Consider the following 12 crystals that contain calcium. Their density and mean nearest-neighbour distance were calculated using SIESTA 5.4.2 at the PBEsol+D3 level, and the results are given in the table. We should add that the mean atomic mass comes from the formula of each crystal rather than from the calculations.

```
crystal             structure  density (g/cm³)  mean atomic mass (u)  mean nearest-neighbour distance (Å)
CaMgS2                 P4/mmm             2.68                 32.13                                2.709
Ca3SiO                   Imma             2.74                 32.86                                2.485
Ca2AsCl                  R-3m             3.16                 47.63                                2.884
Ca6SiSnO2              P4/mmm             3.37                 41.93                                2.536
CaSi2O5                  C2/c             3.68                 22.03                                1.738
Na3CaLuSe4              P-43m             3.87                 66.66                                2.731
Ca2MgZnI2N2              Cmm2             3.95                 56.46                                2.267
Ca2AsI                   R-3m             4.07                 70.49                                2.971
Ca2MgCdI2N2              Cmm2             4.12                 62.34                                2.338
CaSiO3       cubic perovskite             4.24                 23.23                                1.933
CaI2                   P6_3mc             4.28                 97.96                                3.094
Ca2AuSb               Heusler             6.64                 99.72                                3.188
```

Looking down the mean nearest-neighbour distance column, the values run from 1.738 Å for CaSi2O5 up to 3.188 Å for Ca2AuSb. As a general tendency, where the mean atomic mass is higher, the mean nearest-neighbour distance is larger too. This does not hold for every pair. Although the mean atomic mass of Ca2MgZnI2N2 (56.46 u) is higher than that of CaMgS2 (32.13 u), the mean nearest-neighbour distance of Ca2MgZnI2N2 is smaller: 2.267 Å against 2.709 Å.